The table summarizes PBEsol results from the unnamed code for the density of states near the Fermi level and distance to the site's neighbours of 10 magnesium-doped crystals.

| crystal | crystal structure | defect | DOS within 0.4 eV of the Fermi level (states/eV per atom) | mean distance to neighbours (Å) |
|---|---|---|---|---|
| Sc2C | CdI2 type | Mg-doped, cell of 27 atoms | 0.76 | 2.318 |
| AlRu | CsCl type | Mg-doped, cell of 64 atoms | 0.73 | 2.705 |
| InRh | CsCl type | Mg-doped, cell of 32 atoms | 0.46 | 2.772 |
| ZnAgPt2 | P4/mmm | Mg-doped, cell of 32 atoms | 0.41 | 2.751 |
| InAg3 | Cu3Au type | Mg-doped, cell of 32 atoms | 0.30 | 2.939 |
| MnCuO2 | C2/m | Mg-doped, cell of 36 atoms | 0.29 | 2.037 |
| Ag | P6_3/mmc | Mg-doped, cell of 48 atoms | 0.26 | 2.872 |
| WSi2 | I4/mmm | Mg-doped, cell of 48 atoms | 0.21 | 2.659 |
| Si7Sn | P3m1 | Mg-doped, cell of 32 atoms | 0.16 | 2.559 |
| Ge | diamond | Mg-doped, cell of 54 atoms | 0.12 | 2.535 |

At one end of the range sits Mg-doped InAg3, with a distance to the site's neighbours of 2.939 Å. At the other end is Mg-doped MnCuO2, with 2.037 Å. For these crystals, the density of states near the Fermi level and the distance to the site's neighbours appear to vary independently of each other. The mean distance to the site's neighbours is 2.854 Å among the 3 crystals that contain silver and 2.512 Å among the rest.